Each row of the table is one of 14 crystals that contain aluminium. The volume per atom, density and elastic constant C12 are given for each. The calculations used PET-OMat-S and were run in UPET.

```
crystal     structure  volume per atom (Å³)  density (g/cm³)  C12 (GPa)
ScAlCl6           R-3                 23.31            2.535       0.18
Al7Pt            R-3m                 16.19            4.922      65.83
TaAl10Co          R-3                 15.49            4.553      55.74
Al2CoAu       Heusler                 14.06            9.149     142.68
Gd2AlCo2As       P4mm                 19.21            7.696      10.58
AlFe6PN2        I-42m                 10.22            6.838     114.23
MnAlPtSn        F-43m                 17.48            9.400     108.14
Al6CuRh         P-6m2                 15.64            4.359     134.18
ScAl2GaN4        R-3m                  9.55            4.885     121.68
AlGaCo2       Heusler                 11.76            7.575     146.61
AlCoNiCu        F-43m                 11.62            7.439     164.63
VAlSb          P3_112                 16.98            6.507      58.00
V3Al2N         P4_132                 12.13            5.037     119.57
AlB3As2N2         R3m                 11.20            4.398     261.29
```

For AlB3As2N2 the elastic constant C12 is 261.29 GPa. No crystal in the table goes above that. For ScAlCl6 it is 0.18 GPa, and none goes below. A rough rule holds in this set. A larger volume per atom tends to come with a lower elastic constant C12. Treat it as a tendency only. Here is a case that breaks the rule. Al2CoAu has a volume per atom of 14.06 Å³, AlFe6PN2 one of 10.22 Å³. So the volume per atom is larger for Al2CoAu. Its elastic constant C12 is 142.68 GPa, though, and that is higher than 114.23 GPa for AlFe6PN2. Look at the 4 crystals that contain nitrogen. On average their elastic constant C12 is 154.19 GPa. For all the others it is 88.66 GPa.

These results say nothing about whether each crystal can be made. A few of them are known only on paper.